Films that contain molybdenum, calculated mean nearest-neighbour distance and surface energy

The table lists the mean nearest-neighbour distance and surface energy of 10 films that contain molybdenum, calculated with PET-MAD-S 1.6 in UPET 0.3.1.

```
crystal         crystal structure   film  mean nearest-neighbour distance (Å)  surface energy (J/m²)
MoB(110)                 I4_1/amd  6.6 Å                               2.0082                   2.68
MoC(11-20)                WC type  5.8 Å                               2.0722                   3.44
VWMoSi6(100)                 Fmm2  4.5 Å                               2.4902                   2.24
Mo2C(11-20)                 P-3m1  7.7 Å                               2.0598                   3.13
AlMo3(010)                   Immm  6.6 Å                               2.6273                   2.75
TaWMoSi6(100)                Fmm2  9.1 Å                               2.5577                   2.20
Ti3MoN2(010)                 Imm2  6.2 Å                               2.0109                   2.27
Al6CuIrMo(100)               I4mm  6.0 Å                               2.4540                   1.23
TiMo(100)                    Cmmm  6.3 Å                               2.5828                   2.72
MoSiC2(11-20)                P3m1  9.4 Å                               1.8886                   1.95
```

The largest mean nearest-neighbour distance belongs to AlMo3(010), at 2.6273 Å. The smallest belongs to MoSiC2(11-20), at 1.8886 Å. The mean nearest-neighbour distance does not follow the surface energy in any clear way. MoB(110) and TiMo(100) have nearly the same surface energy (2.68 J/m² and 2.72 J/m²) but clearly different mean nearest-neighbour distances: 2.0082 Å and 2.5828 Å.